# Calculated ionisation energy, band gap and electron affinity for films with (100) faces that contain oxygen

The table lists ionisation energy, band gap and electron affinity for 9 films with (100) faces that contain oxygen. All values were calculated with PBE in CP2K 2026.2. These calculations start from structures relaxed with LDA.

```
crystal          crystal structure    film  ionisation energy (eV)  band gap (eV)  electron affinity (eV)
ZrTi3O8(100)                  Cmmm   9.7 Å                    7.24           1.60                   5.635
HfTiO4(100)                P-42_1m   9.3 Å                    7.63           3.01                   4.623
Zr2TeSO2(100)                 P2_1  17.4 Å                    5.23           1.06                   4.172
SrTiO3(100)                 I4/mcm  10.9 Å                    6.39           2.60                   3.792
ZrO2(100)                   Pca2_1   5.2 Å                    7.30           3.85                   3.442
Li3AlGa2O6(100)               C2/m  12.9 Å                    5.25           2.23                   3.018
HfO2(100)                 P4_2/nmc   3.5 Å                    6.25           4.06                   2.191
ZrHfO4(100)                   Pmmn   5.3 Å                    4.57           2.50                   2.072
LaLuO3(100)                   Pnma  11.8 Å                    5.18           3.14                   2.038
```

The largest electron affinity belongs to ZrTi3O8(100), at 5.635 eV. The smallest belongs to LaLuO3(100), at 2.038 eV. The ionisation energy and the electron affinity tend to rise together. Crystals with a higher ionisation energy mostly have a larger electron affinity. Not every pair fits. For ZrO2(100), the ionisation energy is 7.30 eV, higher than the 5.23 eV of Zr2TeSO2(100). Its electron affinity of 3.442 eV is smaller than the 4.172 eV of Zr2TeSO2(100). Mean electron affinity: 4.683 eV for the 3 crystals that contain titanium, 2.822 eV for all others. ZrTi3O8(100) and ZrO2(100) match closely in ionisation energy (7.24 eV, 7.30 eV). They part clearly in electron affinity (5.635 eV, 3.442 eV).